# Table of maximum atomic spin moment and gap between filled and empty levels for point defects in crystals that contain silicon

For 9 point defects in crystals that contain silicon, the table gives the maximum atomic spin moment and gap between filled and empty levels as calculated with SCAN+rVV10 in VASP. Structural relaxation had been carried out separately, with r2SCAN.

```
crystal,crystal structure,defect,max. spin moment of an atom (μB),gap between filled and empty levels (eV)
MoSi2,P6_222,"Mn-doped, cell of 27 atoms",1.91,0.0
ZrSi3O8,Cmmm,"Si vacancy (site 2 of 2), cell of 23 atoms",0.65,0.0
SiGe3Sn2N8,R3m,"Sn vacancy (6-fold site), cell of 27 atoms",0.48,0.0
SiSn6O8,F-43m,"Bi-doped, cell of 60 atoms",0.02,0.0
CdAg2SiS4,Pmn2_1,"Ga-doped, cell of 32 atoms",0.30,0.1
SiC,P6_3mc,"Mg-doped, cell of 48 atoms",0.29,0.2
ZnAg2SiTe4,I-4,"I-doped, cell of 40 atoms",0.20,0.3
Y2Si2O7,P2_1/m,"Bi-doped, cell of 44 atoms",0.23,0.9
SiO2,P4_12_12,6.25% Fe,3.23,1.0
```

No clear relation between gap between filled and empty levels and maximum atomic spin moment emerges from the table. At the extremes of maximum atomic spin moment stand SiO2 with 6.25% Fe with 3.23 μB and Bi-doped SiSn6O8 with 0.02 μB.